The table lists the ionisation energy, electron affinity and minimum direct gap of 9 films with (10-10) faces, all calculated with PBE+D3(BJ) in VASP. All structures had been relaxed with PBE before the properties were calculated with a different method.

<table>
<tr><th>crystal</th><th>crystal structure</th><th>film</th><th>ionisation energy (eV)</th><th>electron affinity (eV)</th><th>minimum direct gap (eV)</th></tr>
<tr><td>GaP(10-10)</td><td>wurtzite</td><td>10.1 Å</td><td>5.25</td><td>3.79</td><td>1.52</td></tr>
<tr><td>MgZnO2(10-10)</td><td>R-3m</td><td>4.4 Å</td><td>4.12</td><td>3.25</td><td>0.87</td></tr>
<tr><td>ZnO(10-10)</td><td>wurtzite</td><td>5.7 Å</td><td>5.84</td><td>4.53</td><td>1.30</td></tr>
<tr><td>SiC(10-10)</td><td>wurtzite</td><td>21.4 Å, H-capped</td><td>4.92</td><td>2.46</td><td>2.83</td></tr>
<tr><td>GaN(10-10)</td><td>wurtzite</td><td>5.6 Å</td><td>5.71</td><td>3.92</td><td>1.91</td></tr>
<tr><td>AlN(10-10)</td><td>wurtzite</td><td>5.4 Å</td><td>5.65</td><td>3.12</td><td>2.63</td></tr>
<tr><td>AlAs(10-10)</td><td>wurtzite</td><td>3.5 Å</td><td>5.62</td><td>3.24</td><td>2.38</td></tr>
<tr><td>CdS(10-10)</td><td>wurtzite</td><td>14.6 Å</td><td>5.96</td><td>4.60</td><td>1.36</td></tr>
<tr><td>Si5SnC6(10-10)</td><td>P31m</td><td>14.3 Å</td><td>5.86</td><td>4.12</td><td>2.09</td></tr>
</table>

Of the crystals in the table, SiC(10-10) has the largest minimum direct gap, at 2.83 eV, while MgZnO2(10-10) has the smallest, at 0.87 eV. On the whole, the minimum direct gap is smaller where the electron affinity is larger, although the rule is not strict. One exception is Si5SnC6(10-10), which has a larger electron affinity than MgZnO2(10-10) (4.12 eV against 3.25 eV) but a larger minimum direct gap (2.09 eV against 0.87 eV).